**Comparing crystals of space group P4/mmm by density, basal-plane Drude plasma energy and c-axis product of resistivity and mean free path**

Using PBE in GPAW, we calculated the density, basal-plane Drude plasma energy and c-axis product of resistivity and mean free path of 9 crystals of space group P4/mmm, and the results are collected in the table below.

\begin{tabular}{lrrr}
\hline
crystal & density (g/cm³) & basal-plane Drude plasma energy (eV) & c-axis product of resistivity and mean free path (×10⁻¹⁶ Ω m²) \\
\hline
PtIr & 21.4 & 8.12 & 3.661 \\
IrRu & 17.3 & 9.82 & 4.123 \\
AgRh & 11.0 & 6.74 & 9.241 \\
HfNbC2 & 10.3 & 5.81 & 8.976 \\
TiTaGe2 & 9.5 & 6.37 & 9.536 \\
SnPb & 9.1 & 9.16 & 9.062 \\
TiNi & 6.5 & 5.72 & 5.167 \\
Ti2AlRu & 6.0 & 3.81 & 15.678 \\
TiAl2Mo & 5.2 & 3.69 & 10.133 \\
\hline
\end{tabular}

PtIr has the highest density in the table, 21.4 g/cm³, and TiAl2Mo the lowest density, 5.2 g/cm³. A higher density tends to go with a higher basal-plane Drude plasma energy in this table. The comparison of AgRh with SnPb goes against the trend. With 11.0 g/cm³ to 9.1 g/cm³, AgRh has the higher density, but with 6.74 eV to 9.16 eV, its basal-plane Drude plasma energy is the lower of the two. Among the 4 crystals that contain titanium, the mean density comes to 6.8 g/cm³, whereas the other crystals average 13.8 g/cm³.